### Lattice parameter a, Grüneisen parameter, heat capacity at 300 K and Young's modulus for a set of crystals of the Cu3Au type

I ran PET-OMAD-S calculations in UPET for 15 crystals of the Cu3Au type. The table gives the resulting lattice parameter a, Grüneisen parameter, heat capacity at 300 K and Young's modulus for each of them.

```
crystal,a (Å),Grüneisen parameter at 300 K,isobaric heat capacity at 300 K (J/(K·mol of atoms)),Young's modulus (GPa)
LaPb3,4.9051,2.437,26.13,24.53
YIn3,4.5630,2.187,25.39,76.46
AlAg3,4.0176,2.980,25.50,79.33
Au3Rh,3.9986,2.923,25.12,87.05
AuPd3,3.9255,2.231,24.52,111.36
HfAl3,4.0563,2.006,23.31,121.31
LuAl3,4.1553,2.345,24.24,127.31
AlCu3,3.6298,2.771,24.54,136.65
NbZn3,3.8780,2.087,24.27,180.39
TiPd3,3.8670,2.585,24.40,247.72
Ni3Si,3.4619,2.056,22.82,282.94
Pt3Ru,3.8760,2.529,24.43,302.85
Rh3Ir,3.7915,2.263,23.87,482.29
PtIr3,3.8487,2.707,24.41,495.16
IrRu3,3.7817,2.506,23.90,568.89
```

Of all entries, IrRu3 has the highest Young's modulus, at 568.89 GPa, and LaPb3 the lowest, at 24.53 GPa. As a rule, where the Young's modulus is higher, the lattice parameter a is smaller. Compare Pt3Ru with AlCu3: with Young's modulus values of 302.85 GPa and 136.65 GPa, the Young's modulus of Pt3Ru is higher. Its lattice parameter a, however, is larger, at 3.8760 Å against 3.6298 Å. I split the table into the 3 crystals that contain iridium and the remaining ones. Their mean Young's moduli are 515.45 GPa and 148.16 GPa.